### Band gaps of crystals that contain oxygen

The table gives band gaps for 19 crystals that contain oxygen, calculated with PBEsol in ABINIT. The mean atomic mass is not a calculated result but follows from the formula.

| crystal | structure | mean atomic mass (u) | band gap (eV) |
|---|---|---|---|
| Sc6Al2O | Fm-3m | 38 | 0.0 |
| Ca2TiSnO6 | Fm-3m | 34 | 3.3 |
| SnTeO4 | Cmmm | 52 | 0.6 |
| ZrSi2GeO8 | Imm2 | 29 | 2.6 |
| Sc2CO | P-6m2 | 29 | 0.0 |
| CsBiO3 | cubic perovskite | 78 | 0.0 |
| Ba2CuBrO2 | R-3m | 75 | 2.2 |
| Ga2CO | P3m1 | 42 | 0.0 |
| TiO2 | P2_1/c | 27 | 2.3 |
| Sr3Ti2SnO9 | Cmmm | 41 | 2.5 |
| HfSi3O8 | C2/m | 33 | 3.4 |
| KGaTeO | Pmm2 | 63 | 0.0 |
| ZrSi3O8 | C2/m | 25 | 3.0 |
| CaHf2PbO6 | P4/mmm | 70 | 3.2 |
| CaTiAl2O6 | P4/mmm | 24 | 0.4 |
| HfGeO4 | P4/nbm | 53 | 4.0 |
| Na2NbAsO6 | R32 | 31 | 1.6 |
| Nb2O5 | Pbam | 38 | 2.5 |
| NbVO4 | Pmn2_1 | 35 | 0.0 |

With mean atomic mass 52 u for SnTeO4 and 53 u for HfGeO4, the two are close, yet their band gaps differ clearly: 0.6 eV against 4.0 eV. The table shows no clear tendency connecting mean atomic mass with band gap. Averaged over the 3 crystals that contain hafnium, the band gap is 3.5 eV, against 1.3 eV for the rest.